**Calculated band gap and effective electron mass of crystals that contain titanium**

The table lists the band gap and effective electron mass of 10 crystals that contain titanium, calculated with PBEsol+U in SIESTA 5.4.2. The geometries come from an earlier relaxation with r2SCAN.

\begin{tabular}{lrrr}
\hline
crystal & structure & band gap (eV) & electron mass (mₑ) \\
\hline
TiO2 & P3\_221 & 3.84 & 1.41 \\
MgTiO3 & R3c & 3.84 & 1.87 \\
SrTi3Pb2O9 & Amm2 & 2.38 & 0.81 \\
Ca3HfTiO7 & I4mm & 2.21 & 0.74 \\
Ba3HfTi2O9 & P4/mmm & 2.10 & 0.69 \\
TiSiGe2O8 & Pmmn & 1.99 & 0.80 \\
Mg4HfTiS8 & P222\_1 & 1.23 & 0.92 \\
Mg4HfTiSe8 & P222\_1 & 0.89 & 0.86 \\
HfTiS4 & P2\_1/m & 0.81 & 0.43 \\
HfTiSe4 & P2\_1/m & 0.63 & 0.40 \\
\hline
\end{tabular}

Where the band gap is larger, the effective electron mass is usually larger too, although the relation is not strict. The tendency does not hold for Ca3HfTiO7 and Mg4HfTiS8. Although Ca3HfTiO7 has a larger band gap (2.21 eV, against 1.23 eV for Mg4HfTiS8), its effective electron mass of 0.74 mₑ is smaller than the 0.92 mₑ of Mg4HfTiS8.

Likewise, Ba3HfTi2O9 has a larger band gap than Mg4HfTiSe8 (2.10 eV and 0.89 eV respectively), although its effective electron mass, 0.69 mₑ, is smaller than the 0.86 mₑ found for Mg4HfTiSe8. The 6 crystals that contain oxygen have a mean band gap of 2.73 eV. For the remainder the mean is 0.89 eV.